# Computed mean nearest-neighbour distance and formation energy for crystals of space group P2/m that contain tungsten

We ran PET-OMAD-S in UPET on 13 crystals of space group P2/m that contain tungsten. What came out is the mean nearest-neighbour distance and formation energy you see in the table. Don't count the mean atomic mass as a result. It comes from the formula alone.

| crystal | mean nearest-neighbour distance (Å) | formation energy (eV/atom) | mean atomic mass (u) |
|---|---|---|---|
| ZrW2MoN4 | 2.1770 | -0.7267 | 76 |
| VW3Si8 | 2.5582 | -0.4746 | 69 |
| W3MoSi8 | 2.5912 | -0.4840 | 73 |
| CuW3 | 2.6029 | 0.2858 | 154 |
| NbW3Si8 | 2.6126 | -0.4757 | 72 |
| WMo5 | 2.7125 | -0.0015 | 111 |
| ReW6Mo | 2.7132 | 0.0173 | 173 |
| TaW6Mo | 2.7227 | -0.0275 | 172 |
| TaWMo2 | 2.7277 | -0.0692 | 139 |
| NbWMo2 | 2.7322 | -0.0485 | 117 |
| TaW | 2.7339 | -0.0349 | 182 |
| NbW3 | 2.7450 | -0.0302 | 161 |
| TaW3 | 2.7477 | -0.0517 | 183 |

Which crystal has the largest mean nearest-neighbour distance? That's TaW3, at 2.7477 Å. The smallest belongs to ZrW2MoN4, at 2.1770 Å. Now compare the mean nearest-neighbour distance with the mean atomic mass. A larger mean nearest-neighbour distance mostly comes with a higher mean atomic mass. The trend isn't perfect. Compare NbWMo2 with ReW6Mo. Mean nearest-neighbour distance: 2.7322 Å and 2.7132 Å. Mean atomic mass: 117 u and 173 u. So NbWMo2 has the larger mean nearest-neighbour distance, but its mean atomic mass is lower.